**Point defects in crystals that contain cadmium: maximum shift of a host atom and defect formation energy**

The table we put together listed the maximum shift of a host atom and defect formation energy of 9 point defects in crystals that contain cadmium, all calculated with SevenNet-l3i5 in SevenNet 0.13.0.

| crystal | crystal structure | defect | max. shift of a host atom (Å) | defect formation energy (eV) |
|---|---|---|---|---|
| CdSbO3 | R3 | Sb vacancy (site 1 of 2), cell of 29 atoms | 2.846 | 1.8 |
| CaCdF4 | R-3m | Cd interstitial, cell of 25 atoms | 2.274 | 3.1 |
| CdSnTe3 | R3m | Cd-on-Te antisite (next to 3 Cd and 3 Sn), cell of 35 atoms | 0.683 | -0.3 |
| CdZnS2 | P3m1 | O interstitial, cell of 37 atoms | 0.607 | -0.1 |
| Cd3TeSeS | P3m1 | Cd vacancy (next to 3 S and 1 Te), cell of 35 atoms | 0.320 | 2.3 |
| ZnCdTeSe | R3m | Cd vacancy, cell of 27 atoms | 0.252 | 2.2 |
| Ti2CdPb | I4/mmm | Pb vacancy, cell of 31 atoms | 0.201 | 1.6 |
| Be4CdSe2S3 | R3m | Be-on-S antisite (site 1 of 3), cell of 40 atoms | 0.195 | 4.4 |
| CdSnAs2 | P-4m2 | As-on-Sn antisite, cell of 32 atoms | 0.126 | 0.7 |

Knowing the defect formation energy of a crystal in this set told us little about its maximum shift of a host atom. Of all the crystals, the Be-on-S antisite in Be4CdSe2S3 had the highest defect formation energy, 4.4 eV, and the Cd-on-Te antisite in CdSnTe3 had the lowest defect formation energy, -0.3 eV.